Listed below are 15 crystals of space group R3m together with their density and maximum zone-centre phonon frequency without LO shift. These values were obtained from calculations with SevenNet-l3i5+D3(BJ) performed in SevenNet. Unlike the other columns, the mean atomic mass was derived from the formula of each crystal rather than calculated.

```
crystal,density (g/cm³),mean atomic mass (u),"max. phonon at Γ, no LO shift (cm⁻¹)"
InTe,5.8,121.2,190.93
InBiPCl,6.0,97.6,241.01
In2SeS,5.0,85.2,263.49
Cs2HfI3Cl3,4.4,103.5,297.95
Ga2SeS,4.5,62.6,309.66
Zn3HgPbS5,5.5,76.4,320.25
Mg4Cd3Se3S4,3.8,57.1,368.12
WSeS,9.0,98.3,402.43
KNbS3,3.3,45.6,407.11
Al2SeS,3.0,41.2,551.65
In2O3,6.7,55.5,579.66
GaInCdO4,6.5,51.6,597.13
MgGaInO4,5.5,39.0,633.29
Ga2O3,6.0,37.5,685.17
InBPN,5.1,42.7,1008.88
```

In most cases, a higher mean atomic mass was accompanied by a lower maximum zone-centre phonon frequency without LO shift. An exception to this tendency was WSeS: its mean atomic mass was higher than that of Ga2SeS (98.3 u against 62.6 u), yet its maximum zone-centre phonon frequency without LO shift was higher (402.43 cm⁻¹ against 309.66 cm⁻¹). Cs2HfI3Cl3 and InBiPCl also departed from the tendency: the mean atomic mass of Cs2HfI3Cl3 was higher (103.5 u compared with 97.6 u), but its maximum zone-centre phonon frequency without LO shift (297.95 cm⁻¹) was higher than the maximum zone-centre phonon frequency without LO shift of InBiPCl (241.01 cm⁻¹). The maximum zone-centre phonon frequency without LO shift decreased steadily down the group in the series Al2SeS 551.65 cm⁻¹, Ga2SeS 309.66 cm⁻¹, In2SeS 263.49 cm⁻¹.